The table below lists the maximum gap near the Fermi level and defect formation energy of 13 point defects in crystals that contain gallium. All values were calculated with PBE in Quantum ESPRESSO.

<table>
<tr><th>crystal</th><th>crystal structure</th><th>defect</th><th>max. gap near the Fermi level (eV)</th><th>defect formation energy (eV)</th></tr>
<tr><td>GaN</td><td>wurtzite</td><td>N interstitial, +3.6% biaxial strain in the (0001) plane, cell of 37 atoms</td><td>0.4</td><td>3.67</td></tr>
<tr><td>AlGa2As3</td><td>P3m1</td><td>Al-on-Ga antisite (site 2 of 2), cell of 24 atoms</td><td>0.6</td><td>-0.28</td></tr>
<tr><td>Zn2Al3GaO8</td><td>R-3m</td><td>Zn vacancy, cell of 27 atoms</td><td>3.2</td><td>6.09</td></tr>
<tr><td>Al5GaN6</td><td>Cm</td><td>Al interstitial, cell of 37 atoms</td><td>1.1</td><td>8.05</td></tr>
<tr><td>Sc2AlGaO6</td><td>R3</td><td>Al-on-Sc antisite (site 1 of 2), cell of 40 atoms</td><td>4.3</td><td>1.69</td></tr>
<tr><td>AlGa4InN6</td><td>P3m1</td><td>In-on-Ga antisite (site 3 of 4), cell of 36 atoms</td><td>1.0</td><td>1.37</td></tr>
<tr><td>Ga4AsP3</td><td>P-43m</td><td>O interstitial, cell of 33 atoms</td><td>1.2</td><td>-1.18</td></tr>
<tr><td>Al2GaInN4</td><td>P-42m</td><td>Al-on-In antisite, cell of 32 atoms</td><td>1.9</td><td>-3.15</td></tr>
<tr><td>GaInN2</td><td>P3m1</td><td>N vacancy (site 3 of 6), cell of 35 atoms</td><td>0.6</td><td>1.10</td></tr>
<tr><td>GaB5As6</td><td>Cm</td><td>B vacancy (site 3 of 5), cell of 35 atoms</td><td>0.3</td><td>0.83</td></tr>
<tr><td>AlGa5P6</td><td>P3m1</td><td>Ga-on-P antisite (site 2 of 6), cell of 36 atoms</td><td>0.5</td><td>2.43</td></tr>
<tr><td>AlGaIn2N4</td><td>I-42m</td><td>Ga-on-Al antisite, cell of 32 atoms</td><td>0.6</td><td>1.79</td></tr>
<tr><td>CaGa4O7</td><td>C2/c</td><td>O vacancy (site 4 of 4), cell of 23 atoms</td><td>2.4</td><td>4.33</td></tr>
</table>

In this table, maximum gap near the Fermi level and defect formation energy are not related in any clear way. The maximum gap near the Fermi level ranges from 0.3 eV for the B vacancy in GaB5As6 to 4.3 eV for the Al-on-Sc antisite in Sc2AlGaO6.